**Fermi velocity and volume per atom calculated for crystals of two elements**

The following table gives the Fermi velocity and volume per atom of 12 crystals of two elements, as calculated in VASP with SCAN. Unlike the other columns, the mean atomic mass comes from the formula alone, not from the calculations.

| crystal | mean Fermi velocity (×10⁵ m/s) | mean atomic mass (u) | volume per atom (Å³) |
|---|---|---|---|
| InBi (rock salt) | 11.075 | 161.9 | 30.4 |
| Al2In (CdI2 type) | 13.691 | 56.3 | 19.4 |
| LiGe (Immm) | 6.702 | 39.8 | 19.3 |
| AuS (rock salt) | 10.769 | 114.5 | 17.5 |
| NbW (Cmme) | 6.345 | 138.4 | 16.7 |
| LuPd3 (Cu3Au type) | 4.171 | 123.6 | 16.3 |
| HfSi2 (P6/mmm) | 7.953 | 78.2 | 15.9 |
| Al2Si (CdI2 type) | 13.717 | 27.3 | 15.3 |
| Ru3W (Pmmm) | 4.340 | 121.8 | 14.0 |
| BiO2 (fluorite) | 2.820 | 80.3 | 13.5 |
| Ni3Sn (Fm-3m) | 4.887 | 73.7 | 12.5 |
| SbO2 (fluorite) | 4.059 | 51.3 | 11.9 |

Of the crystals in the table, Al2Si has the highest Fermi velocity, at 13.717 ×10⁵ m/s, and BiO2 has the lowest, at 2.820 ×10⁵ m/s. The Fermi velocity and the volume per atom mostly move in the same direction. A crystal with a higher Fermi velocity usually also has a larger volume per atom. Compare Al2Si and LiGe: the Fermi velocity is higher for Al2Si (13.717 ×10⁵ m/s as opposed to 6.702 ×10⁵ m/s), yet the volume per atom of Al2Si is smaller, at 15.3 Å³ against 19.3 Å³.